Listed below are mean nearest-neighbour distance and formation energy of 7 crystals that contain aluminium. Every value was calculated with PBE using VASP 6.6.1.

| crystal | structure | mean nearest-neighbour distance (Å) | formation energy (eV/atom) |
|---|---|---|---|
| Sc2AlGaO6 | R3 | 1.9545 | -2.933 |
| Al4PN3 | P-43m | 2.0042 | -0.931 |
| Sc3AlInN5 | C2/m | 2.1766 | -1.252 |
| Ca3Hf3Al2C2 | P-4m2 | 2.4945 | -0.153 |
| AlNiCuPt | F-43m | 2.5761 | -0.454 |
| Ti2NbAlRu4 | R-3m | 2.6359 | -0.688 |
| Al2GaSb3 | Cc | 2.6937 | -0.163 |

With -0.153 eV/atom, Ca3Hf3Al2C2 has the highest formation energy in the table, while Sc2AlGaO6 has the lowest, -2.933 eV/atom. A tendency is clear: where the formation energy is higher, the mean nearest-neighbour distance is mostly larger too. Against the trend, the mean nearest-neighbour distance of Ca3Hf3Al2C2 (2.4945 Å) is smaller than that of Ti2NbAlRu4 (2.6359 Å), even though the formation energy of Ca3Hf3Al2C2 is higher, -0.153 eV/atom against -0.688 eV/atom.